Longitudinal speed of sound, band gap, shear modulus and transverse speed of sound for a set of crystals that contain tellurium

In the table below are the longitudinal speed of sound, band gap, shear modulus and transverse speed of sound of 8 crystals that contain tellurium. These values were not taken from elsewhere but calculated by us with PBE+D3(BJ) in VASP 6.6.1.

| crystal | structure | longitudinal speed of sound (km/s) | band gap (eV) | shear modulus (GPa) | transverse speed of sound (km/s) |
|---|---|---|---|---|---|
| MgTe | zinc blende | 3.7 | 2.523 | 11.6 | 1.74 |
| PdTe2 | CdI2 type | 3.7 | 0.000 | 31.8 | 1.95 |
| TiTe2 | CdI2 type | 3.4 | 0.000 | 27.7 | 2.04 |
| Sc2Te3 | R-3m | 3.4 | 0.165 | 22.5 | 2.02 |
| Y2Te2S | R-3m | 3.4 | 0.154 | 22.2 | 2.04 |
| Ga4Te2SeS | Pm | 3.2 | 0.487 | 17.4 | 1.85 |
| ZrTe2 | CdI2 type | 3.2 | 0.000 | 25.6 | 1.95 |
| HgPb2TeS2 | P3m1 | 2.2 | 0.000 | 7.1 | 0.98 |

There is a general tendency for the transverse speed of sound to be higher where the shear modulus is higher, even if not every crystal follows it. Against this trend, PdTe2 combines a higher shear modulus than Y2Te2S (31.8 GPa versus 22.2 GPa) with a transverse speed of sound that is lower (1.95 km/s versus 2.04 km/s). The shear modulus ranges from 7.1 GPa for HgPb2TeS2 up to 31.8 GPa for PdTe2. The 3 crystals that contain sulfur have a mean shear modulus of 15.6 GPa, against 23.8 GPa for the remaining ones.